The table lists the change in volume per atom, density of states near the Fermi level and distance to the site's neighbours of 7 point defects in crystals that contain tin, calculated with rev-vdW-DF2 in VASP.

```
crystal     crystal structure                                           defect  change in volume (%)  DOS within 0.4 eV of the Fermi level (states/eV per atom)  mean distance to neighbours (Å)
SnO                      Pmmn  25% Ga, −1.6% biaxial strain in the (100) plane                −5.231                                                      0.192                             2.07
CuSn5O6                  P4mm                                           10% Ga                −2.016                                                      0.174                             2.06
Sn4TeSe4S3               P3m1                                         11.1% As                −0.821                                                      0.319                             2.75
Pt2SnSe6                P-3m1                                         4.17% Sb                −0.641                                                      0.269                             2.89
Mo3SnS8                 P-6m2                                         16.7% Re                 0.191                                                      0.198                             2.40
CuSn3O4                  P4mm                       Al-doped, cell of 32 atoms                 0.471                                                      0.116                             1.84
PtSnSe4                  P2/m                       Bi-doped, cell of 24 atoms                 0.685                                                      0.278                             2.95
```

There is a general tendency for the density of states near the Fermi level to be higher where the distance to the site's neighbours is larger. The tendency does not hold for Pt2SnSe6 with 4.17% Sb and Sn4TeSe4S3 with 11.1% As. The distance to the site's neighbours of Pt2SnSe6 with 4.17% Sb, 2.89 Å, is larger than that of Sn4TeSe4S3 with 11.1% As, 2.75 Å, but its density of states near the Fermi level, 0.269 states/eV per atom, is lower than the 0.319 states/eV per atom of Sn4TeSe4S3 with 11.1% As. The density of states near the Fermi level ranges from 0.116 states/eV per atom for Al-doped CuSn3O4 to 0.319 states/eV per atom for Sn4TeSe4S3 with 11.1% As. Among the 3 crystals that contain selenium, the density of states near the Fermi level averages 0.289 states/eV per atom, and among the others it averages 0.170 states/eV per atom.